This table gives calculated volume per atom and density of states near the Fermi level for 12 crystals of space group Immm. All values come from PBEsol calculations that we run in VASP 6.6.1.

| crystal | volume per atom (Å³) | DOS within 0.2 eV of the Fermi level (states/eV per atom) |
|---|---|---|
| Sr3Al2Sn2 | 30.86 | 0.316 |
| NiAsSe | 17.66 | 0.412 |
| NiCu2Rh2 | 12.17 | 1.373 |
| Hf4NbN5 | 11.16 | 0.345 |
| Zr2TiN3 | 11.05 | 0.389 |
| Nb4MoN5 | 10.39 | 0.456 |
| Hf3BN2 | 12.05 | 0.236 |
| Al3Ga2 | 16.60 | 0.392 |
| Y2AlSi2 | 19.84 | 0.472 |
| Cr3P4 | 11.88 | 0.551 |
| Zn2HgSe3 | 19.99 | 0.382 |
| Mn3P4 | 12.39 | 0.586 |

Of all the crystals here, Sr3Al2Sn2 shows the largest volume per atom, at 30.86 Å³, while Nb4MoN5 shows the smallest volume per atom, at 10.39 Å³. In this table, the density of states near the Fermi level and the volume per atom show no clear relation. For the volume per atom, we find a mean of 22.43 Å³ among the 3 crystals that contain aluminium and a mean of 13.19 Å³ among the others.